Computed volume per atom and density for elemental crystals

We calculated the volume per atom and density of 12 elemental crystals using BLYP+D4 as implemented in VASP, and the results are collected in the following table.

```
crystal        volume per atom (Å³)  density (g/cm³)
Ni (fcc)                       10.7              9.1
Si (I4_1/amd)                  15.3              3.1
Ti (hcp)                       17.2              4.6
Ag (bcc)                       17.6             10.2
Au (hcp)                       18.0             18.1
Nb (fcc)                       18.8              8.2
Ge (Cmmm)                      19.7              6.1
Si (diamond)                   20.0              2.3
Ge (I4/mmm)                    22.5              5.4
Zr (hcp)                       23.6              6.4
Se (P3_121)                    25.2              5.2
Sn (I4/mmm)                    28.0              7.0
```

The density ranges from 2.3 g/cm³ for Si (diamond) to 18.1 g/cm³ for Au. Comparing the volume per atom with the density, we find no clear trend in this table. The density equals the mean atomic mass divided by the volume per atom. With the mass in u and the volume in Å³, multiplying the quotient by 1.6605 gives the density in g/cm³.